Computed densities of states near the Fermi level for crystals of four elements

This table collects WC results for the densities of states near the Fermi level of 21 crystals of four elements. I performed the calculations with GPAW. The geometries come from an earlier relaxation with PBEsol, not from the method used for the properties. The mean atomic mass in the table is not a result of the calculations but follows directly from each formula.

| crystal | structure | mean atomic mass (u) | DOS within 0.2 eV of the Fermi level (states/eV per atom) |
|---|---|---|---|
| AlNi2PtIr4 | R-3m | 138.54 | 1.31 |
| VAuSeO | Pmm2 | 85.72 | 0.59 |
| KCuWN2 | P-4m2 | 62.90 | 0.59 |
| ZrTi2NiSi4 | Pm | 44.75 | 0.58 |
| Ni4CuAgSn2 | R3m | 80.45 | 0.54 |
| KLaIrO4 | I4mm | 62.03 | 0.52 |
| La2TiBiO6 | P4/mmm | 63.07 | 0.52 |
| Co2AgPd2Si5 | P4mm | 57.90 | 0.51 |
| CuPd3Sn2Bi2 | Pmm2 | 129.77 | 0.46 |
| Al4CoNiRh2 | I4mm | 53.92 | 0.44 |
| AlNiCuIr | Pmmm | 85.36 | 0.43 |
| Al4CoNiPt2 | I4mm | 76.96 | 0.43 |
| TiRePb2O6 | Fm-3m | 74.45 | 0.43 |
| In2Au3Pd2Sn3 | P2/m | 138.95 | 0.40 |
| Ti2NbCN2 | Imm2 | 38.11 | 0.37 |
| TiTa3WC5 | Imm2 | 83.46 | 0.34 |
| LiLaSnP2 | Pmmm | 65.30 | 0.29 |
| LiLaPbP2 | Pmmm | 83.00 | 0.29 |
| Al4CoNiRu2 | R-3m | 53.46 | 0.21 |
| SnGeSiC | P3m1 | 57.86 | 0.07 |
| AlGa3Sb2As2 | P3m1 | 78.69 | 0.03 |

AlNi2PtIr4 shows the highest density of states near the Fermi level in the table, 1.31 states/eV per atom, while AlGa3Sb2As2 shows the lowest, 0.03 states/eV per atom. The density of states near the Fermi level does not follow the mean atomic mass in any clear way here.

I find a similar mean atomic mass for AlNi2PtIr4 and In2Au3Pd2Sn3, 138.54 u against 138.95 u, while the density of states near the Fermi level separates them clearly, 1.31 states/eV per atom against 0.40 states/eV per atom. Averaged over the 3 crystals that contain iridium, the density of states near the Fermi level is 0.75 states/eV per atom. The remaining crystals average 0.39 states/eV per atom.